# Computed elastic constant C33, refractive index, Young's modulus and elastic constant C12 for a set of crystals of space group R3m that contain oxygen

Calculations with PBEsol, carried out in the unnamed code, gave the elastic constant C33, refractive index, Young's modulus and elastic constant C12 of 9 crystals of space group R3m that contain oxygen shown in the table.

```
crystal    C33 (GPa)  long-wavelength refractive index  Young's modulus (GPa)  C12 (GPa)
KClO3             14                             1.565                   24.8      12.23
K2BrClO6          16                             1.632                   27.1      12.80
Rb2IBrO6          29                             1.823                   35.7      13.62
CaZnO2           180                             2.053                   47.3      80.52
RbKNb2O6         223                             2.333                  105.3      82.68
ScAlSb2O6        153                             2.260                  108.9      96.48
VGa3O7           234                             2.052                  139.8      98.09
MgZnO2           221                             1.977                  114.9     103.15
KNaNb2O6         232                             2.333                   81.1     112.60
```

Among these crystals, the Young's modulus reached its maximum of 139.8 GPa for VGa3O7 and its minimum of 24.8 GPa for KClO3. In most cases, a higher Young's modulus was accompanied by a higher elastic constant C12. The trend was broken by ScAlSb2O6 and KNaNb2O6: although the Young's modulus was higher for ScAlSb2O6 (108.9 GPa) than for KNaNb2O6 (81.1 GPa), the elastic constant C12 of ScAlSb2O6 was lower, at 96.48 GPa against 112.60 GPa.